### Point defects in crystals that contain silicon compared by density of states near the Fermi level and defect formation energy

The table below gives the calculated density of states near the Fermi level and defect formation energy of 11 point defects in crystals that contain silicon, obtained with PBEsol in VASP.

<table>
<tr><th>crystal</th><th>crystal structure</th><th>defect</th><th>DOS within 0.4 eV of the Fermi level (states/eV per atom)</th><th>defect formation energy (eV)</th></tr>
<tr><td>Ta4ZnSiC2</td><td>P-6m2</td><td>N interstitial, cell of 33 atoms</td><td>0.4</td><td>-0.991</td></tr>
<tr><td>LaMg4Si3</td><td>P4/mmm</td><td>H interstitial, cell of 33 atoms</td><td>0.3</td><td>-0.073</td></tr>
<tr><td>ZrPt4MoSi6</td><td>Pm</td><td>Pt interstitial, cell of 25 atoms</td><td>0.3</td><td>1.617</td></tr>
<tr><td>TaSi5Ge6</td><td>P-4m2</td><td>Ta interstitial, cell of 25 atoms</td><td>0.4</td><td>-0.567</td></tr>
<tr><td>Mn2GaCo4Si</td><td>R-3m</td><td>Mn vacancy, cell of 31 atoms</td><td>0.6</td><td>2.063</td></tr>
<tr><td>TiSi</td><td>Cmmm</td><td>H interstitial, cell of 33 atoms</td><td>0.6</td><td>0.612</td></tr>
<tr><td>Si7C</td><td>Cm</td><td>C-on-Si antisite (site 7 of 7), −0.75% biaxial strain in the (001) plane, cell of 32 atoms</td><td>0.1</td><td>1.535</td></tr>
<tr><td>ScCuSi</td><td>P-62m</td><td>Cu-on-Si antisite (next to 3 Cu and 6 Sc), cell of 27 atoms</td><td>0.4</td><td>2.072</td></tr>
<tr><td>NiRuSi</td><td>Pm</td><td>Si-on-Ru antisite (site 1 of 4), cell of 24 atoms</td><td>0.6</td><td>0.216</td></tr>
<tr><td>ZrCuSiAs</td><td>P4/nmm</td><td>Cu-on-Si antisite, cell of 32 atoms</td><td>0.2</td><td>0.982</td></tr>
<tr><td>TaSi2</td><td>P6_422</td><td>H interstitial, cell of 28 atoms</td><td>0.3</td><td>0.776</td></tr>
</table>

The highest defect formation energy belongs to the Cu-on-Si antisite in ScCuSi (2.072 eV), the lowest defect formation energy to the N interstitial in Ta4ZnSiC2 (-0.991 eV). Across these crystals, the defect formation energy shows no clear trend with the density of states near the Fermi level. The mean defect formation energy is -0.261 eV for the 3 crystals that contain tantalum and 1.128 eV for the others.

Each defect is neutral, and its energy assumes atoms are exchanged with the pure elements.